This page collects the calculated maximum atomic spin moments of 10 crystals that contain chromium, obtained with PBE in CP2K. The structures were relaxed beforehand with PBEsol, a different method. The mean atomic mass column is derived from the formula, not computed.

| crystal | structure | mean atomic mass (u) | max. spin moment of an atom (μB) |
|---|---|---|---|
| Zr3Ta2CrC6 | P3m1 | 63.30 | 0.0 |
| ZrHfCrN3 | P3m1 | 60.62 | 2.3 |
| LaCrPO | P4/nmm | 59.47 | 2.4 |
| HfTi2CrN4 | Pmmm | 47.78 | 2.5 |
| LaCrO3 | R-3c | 47.78 | 2.8 |
| ZrCrCN | P3m1 | 42.31 | 1.9 |
| V2CrInO8 | C2/m | 33.06 | 2.8 |
| TiMnCr2O6 | R3 | 30.28 | 4.6 |
| KCr3O8 | C2/m | 26.92 | 2.7 |
| Li2Cr3SeO8 | R-3m | 26.92 | 2.9 |

TiMnCr2O6 tops the table in maximum atomic spin moment with 4.6 μB, while Zr3Ta2CrC6 is at the bottom with 0.0 μB. On the whole, the maximum atomic spin moment is smaller where the mean atomic mass is higher. LaCrPO and ZrCrCN are an exception. With 59.47 u against 42.31 u, LaCrPO has the higher mean atomic mass, yet its maximum atomic spin moment of 2.4 μB is larger than the 1.9 μB of ZrCrCN. Averaged over the 3 crystals that contain zirconium, the maximum atomic spin moment is 1.4 μB. For the others it is 3.0 μB.